Table of lattice parameters a for crystals of the CsCl type

Calculations with PBEsol in VASP yield the lattice parameters a of the 11 crystals of the CsCl type in the table. The mean atomic mass comes from the formula, not from the calculations.

| crystal | mean atomic mass (u) | a (Å) |
|---|---|---|
| YHg | 144.75 | 3.67 |
| BN | 12.41 | 2.29 |
| GaP | 50.35 | 3.17 |
| TiTe | 87.73 | 3.38 |
| TaCo | 119.94 | 3.02 |
| AlRu | 64.03 | 2.98 |
| TiH | 24.44 | 2.62 |
| EuS | 92.01 | 3.49 |
| TiOs | 119.05 | 3.06 |
| ZrCu | 77.39 | 3.23 |
| BAs | 42.87 | 2.90 |

Of the crystals listed, YHg has the largest lattice parameter a, at 3.67 Å, and BN the smallest lattice parameter a, at 2.29 Å. A larger lattice parameter a mostly goes with a higher mean atomic mass. A counterexample is TiTe, whose lattice parameter a of 3.38 Å is larger than the 3.02 Å of TaCo, while its mean atomic mass, 87.73 u, is lower than the 119.94 u found for TaCo. The comparison of ZrCu with TiOs runs counter to the tendency as well: a larger lattice parameter a, 3.23 Å as opposed to 3.06 Å, goes with a mean atomic mass that is lower, 77.39 u as opposed to 119.05 u.